What follows is a table of 9 crystals that contain gallium together with their minimum direct gaps. The values are not measured but calculated, using PBE+D3(BJ) as implemented in Quantum ESPRESSO. The crystal structures used here had been relaxed beforehand with PBE. The mean atomic mass in the table is not a result of the calculations but follows directly from the chemical formula.

| crystal | mean atomic mass (u) | minimum direct gap (eV) |
|---|---|---|
| GaAlSb2 (R3m) | 85 | 0.1 |
| GaAl3As4 (R3m) | 56 | 1.0 |
| Lu2GaInO6 (P-6m2) | 63 | 2.4 |
| GaAlSb2 (P-4m2) | 85 | 0.3 |
| Ga2O3 (Ia-3) | 37 | 2.3 |
| GaAlAs2 (P-4m2) | 62 | 0.9 |
| GaIn3O6 (R3) | 51 | 1.3 |
| GaInAg2S4 (I-4) | 66 | 0.6 |
| Ga2AsP (P2_1/m) | 61 | 0.4 |

- A tendency can be seen between the two properties, in that a larger minimum direct gap usually comes with a lower mean atomic mass.
- A departure from this tendency is seen for Lu2GaInO6 and GaAl3As4. Of the two, Lu2GaInO6 has the larger minimum direct gap, 2.4 eV compared with 1.0 eV, whereas its mean atomic mass, 63 u, is higher than the 56 u of GaAl3As4.
- A mean minimum direct gap of 2.0 eV is found for the 3 crystals that contain oxygen, and of 0.6 eV for the rest.